Computed effective electron mass and band gap of selected crystals of space group P-3m1

Below are the effective electron mass and band gap of 9 crystals of space group P-3m1. The values are results of AM05 calculations carried out with VASP. Before the calculations, the structures were relaxed using PBE. Unlike the other columns, the mean atomic mass is not calculated but taken from the formula.

```
crystal	electron mass (mₑ)	band gap (eV)	mean atomic mass (u)
Ba2MgBr6	0.43	2.7	86
ZrGe3Sn2O9	0.47	2.0	46
BaSr2Sn3O9	0.17	0.8	54
Zr2HfO6	0.87	3.3	51
Ba2MgF6	0.50	5.2	46
Ba2MgCl6	0.51	3.7	57
LuYAl2O6	0.38	3.5	41
Sr3ZrSn2O9	0.33	2.8	49
Ba2SrSn3O9	0.15	0.6	57
```

With 0.87 mₑ, Zr2HfO6 has the largest effective electron mass in the table, while Ba2SrSn3O9 has the smallest, 0.15 mₑ. There is a tendency for the effective electron mass to be larger in crystals whose band gap is larger. Ba2MgF6 has a larger band gap than Zr2HfO6 (5.2 eV against 3.3 eV), but its effective electron mass is smaller (0.50 mₑ against 0.87 mₑ). The effective electron mass does not change monotonically along Ba2MgF6 0.50 mₑ, Ba2MgCl6 0.51 mₑ, Ba2MgBr6 0.43 mₑ, although only one element is replaced by the members of its group. Averaged over the 3 crystals that contain strontium, the effective electron mass is 0.22 mₑ, compared with 0.53 mₑ for the remaining crystals.